# A look at the densities of states near the Fermi level of crystals that contain copper

I ran WC calculations in GPAW for 8 crystals that contain copper, and the table collects the resulting densities of states near the Fermi level. The geometries were relaxed beforehand, using PBE. The mean atomic mass is not a result of the calculations. I read it off the formula.

```
crystal     structure  mean atomic mass (u)  DOS within 0.2 eV of the Fermi level (states/eV per atom)
Cu3Pt      Cu3Au type                    96                                                      0.417
CuPb2O3          Immm                    88                                                      0.152
Cu3Sn        P6_3/mmc                    77                                                      0.258
Ni3Cu3Sn2        Pmm2                    76                                                      0.546
Cu2GeSbP         P4mm                    70                                                      0.339
Cu3TeC           Amm2                    66                                                      0.505
NiCu7            Cmmm                    63                                                      0.377
Cu2GeAsP         P4mm                    61                                                      0.357
```

Here the mean atomic mass and the density of states near the Fermi level appear to go their own ways. Cu3Sn and Ni3Cu3Sn2 have almost the same mean atomic mass, 77 u and 76 u, but clearly different densities of states near the Fermi level: 0.258 states/eV per atom and 0.546 states/eV per atom.